Calculations with PBEsol in Quantum ESPRESSO 7.5 gave the distance to the site's neighbours and change in volume per atom shown below for 9 point defects in crystals that contain nitrogen.

```
crystal,crystal structure,defect,mean distance to neighbours (Å),change in volume (%)
HfTiN2,P4/mmm,5% As,2.41,3.772
Hf2TiCN2,P3m1,"Cl-doped, cell of 24 atoms",2.43,3.268
Sc5Al2N7,I-4m2,14.3% C,2.11,2.176
Sc2InN3,P-3m1,"C-doped, cell of 24 atoms",2.27,0.934
Ga4PN3,P-43m,"Se-doped, cell of 32 atoms",2.35,0.842
BN,wurtzite,4.17% C,1.58,0.589
ScAlIn2N4,Pm,6.25% O,2.14,0.552
Ga2In5N7,R3m,20% Ge,2.00,-2.786
Si3N4,P6_3/m,16.7% B,1.61,-4.756
```

Crystals with a larger distance to the site's neighbours mostly have a larger change in volume per atom as well. One exception is Se-doped Ga4PN3 against Sc5Al2N7 with 14.3% C: Se-doped Ga4PN3 has the larger distance to the site's neighbours (2.35 Å against 2.11 Å), yet its change in volume per atom is smaller (0.842 % against 2.176 %). BN with 4.17% C and Si3N4 with 16.7% B have nearly the same distance to the site's neighbours (1.58 Å and 1.61 Å) but clearly different changes in volume per atom (0.589 % and −4.756 %).